Effective electron mass and band gap of crystals of 5 elements

The table lists the effective electron mass and band gap of 17 crystals of 5 elements. All values were calculated with LAK in VASP. Before these calculations, the structures were relaxed with PBE.

| crystal | structure | electron mass (mₑ) | band gap (eV) |
|---|---|---|---|
| ZrHfSiGeO8 | I-4 | 4.83 | 4.9 |
| BaSrTiSnO6 | Pmm2 | 0.62 | 3.3 |
| SrCaSnPbO6 | Cm | 0.41 | 1.4 |
| ScAlGaInO6 | Cm | 0.36 | 3.6 |
| Si2GePbN4O2 | P1 | 0.58 | 2.0 |
| Al2In2Sb2AsP | Pmm2 | 0.11 | 0.7 |
| NaLiTaNbO6 | R3 | 1.29 | 3.8 |
| HfSi3GeSnN8 | Pm | 0.39 | 2.7 |
| Al3In3Sb2AsP3 | P31m | 0.17 | 0.5 |
| NaLiTaNbS6 | R3 | 0.66 | 1.3 |
| YScAlGaN4 | P2/m | 0.18 | 1.4 |
| SiGe3C2S2O2 | P1 | 0.45 | 2.4 |
| ScAl2GaIn2N6 | Cm | 0.25 | 2.2 |
| Cs2SnPbBr3Cl3 | Pm | 0.25 | 1.9 |
| CdHgSb2S4Cl2 | Pmn2_1 | 0.43 | 1.9 |
| Sr4ZrHfTi2O12 | I4/mmm | 0.76 | 2.9 |
| Al3In3SbAs2P3 | P31m | 0.18 | 1.1 |

The largest effective electron mass belongs to ZrHfSiGeO8, at 4.83 mₑ. The smallest effective electron mass belongs to Al2In2Sb2AsP, at 0.11 mₑ. As a rule, the band gap is larger where the effective electron mass is larger. The rule is not strict. An exception: NaLiTaNbS6 has a larger effective electron mass than ScAlGaInO6 (0.66 mₑ against 0.36 mₑ). Its band gap is smaller all the same (1.3 eV against 3.6 eV). For the 3 crystals that contain hafnium, the effective electron mass averages 1.99 mₑ. The remaining crystals average 0.42 mₑ.